**Calculated density and volume per atom for crystals that contain gold**

We ran PBE calculations in VASP for 12 crystals that contain gold. The table shows the resulting density and volume per atom.

| crystal | density (g/cm³) | volume per atom (Å³) |
|---|---|---|
| Zn8AgAu7 (Pm-3m) | 12.9 | 16.16 |
| Na4Tl3Au (P-4m2) | 7.2 | 26.02 |
| AlAuPt10P2 (Pmmm) | 17.0 | 15.64 |
| Au3Pt3WMo (I4mm) | 18.3 | 16.52 |
| GaAg3Au3Sb (R3m) | 12.1 | 18.96 |
| AuSn8Sb (C222) | 7.4 | 28.33 |
| GdInAu (P-62m) | 10.9 | 23.84 |
| NiAu3 (Cu3Au type) | 16.6 | 16.22 |
| YMgAuSn (F-43m) | 7.8 | 22.94 |
| Zn3Al5Au4 (P-42m) | 8.3 | 18.71 |
| BaAu2O4 (I4_1/a) | 8.8 | 15.97 |
| Cu5AuSn6 (C2/m) | 8.5 | 20.09 |

Compare the volume per atom and density columns. Mostly, where the volume per atom is larger, the density is lower. Compare Au3Pt3WMo (volume per atom 16.52 Å³, density 18.3 g/cm³) with BaAu2O4 (volume per atom 15.97 Å³, density 8.8 g/cm³). Au3Pt3WMo has the larger volume per atom, yet the higher density. The mean atomic mass is 181.99 u for Au3Pt3WMo and 85.04 u for BaAu2O4. This explains why Au3Pt3WMo is denser, even with more volume per atom. Density is mass per atom divided by volume per atom.